## Mean nearest-neighbour distance and surface energy of films with (11-20) faces that contain antimony

For 17 films with (11-20) faces that contain antimony, the mean nearest-neighbour distance and surface energy were calculated with PET-MAD-S 1.6. The calculations were done in UPET 0.3.1. The table shows the results.

```
crystal             crystal structure   film  mean nearest-neighbour distance (Å)  surface energy (J/m²)
Sb(11-20)                        R-3m  4.4 Å                               2.8760                  0.302
Mg2Sb3(11-20)                   P-3m1  9.6 Å                               2.8238                  0.354
Mg4AlSb(11-20)                   R-3m  9.4 Å                               2.7777                  0.699
AlIn2Sb3(11-20)                  P3m1  4.5 Å                               2.7070                  0.433
Al2GaSb3(11-20)                  P3m1  8.8 Å                               2.6501                  0.635
Li3LaSbP(11-20)                  P3m1  8.9 Å                               2.6183                  0.752
Y2CoAgSb2(11-20)                  R3m  4.6 Å                               2.6168                  1.073
In2SbP(11-20)                     R3m  8.8 Å                               2.6090                  0.479
In3SbP2(11-20)                   P3m1  6.5 Å                               2.5850                  0.600
Zr2Rh2BiSb(11-20)                 R3m  4.5 Å                               2.5622                  1.497
Ga3Sb2As(11-20)                  P3m1  6.3 Å                               2.5399                  0.589
Ga3InSb2As2(11-20)               P3m1  8.6 Å                               2.5220                  0.406
VGe2Sb(11-20)                     R3m  5.5 Å                               2.5165                  0.685
Ga2SbAs(11-20)                    R3m  8.5 Å                               2.4936                  0.563
Al2SbP(11-20)                     R3m  8.2 Å                               2.4243                  0.639
ZnSiSbAs(11-20)                   R3m  8.2 Å                               2.3945                  0.678
AlBSb2(11-20)                     R3m  6.0 Å                               2.2413                  0.533
```

I could not find a clear trend between the mean nearest-neighbour distance and the surface energy in this table. Compare Y2CoAgSb2(11-20) and In2SbP(11-20). Their mean nearest-neighbour distance is almost the same, 2.6168 Å and 2.6090 Å. Their surface energy is not, with 1.073 J/m² for Y2CoAgSb2(11-20) and 0.479 J/m² for In2SbP(11-20). The surface energy ranges from 0.302 J/m² for Sb(11-20) to 1.497 J/m² for Zr2Rh2BiSb(11-20).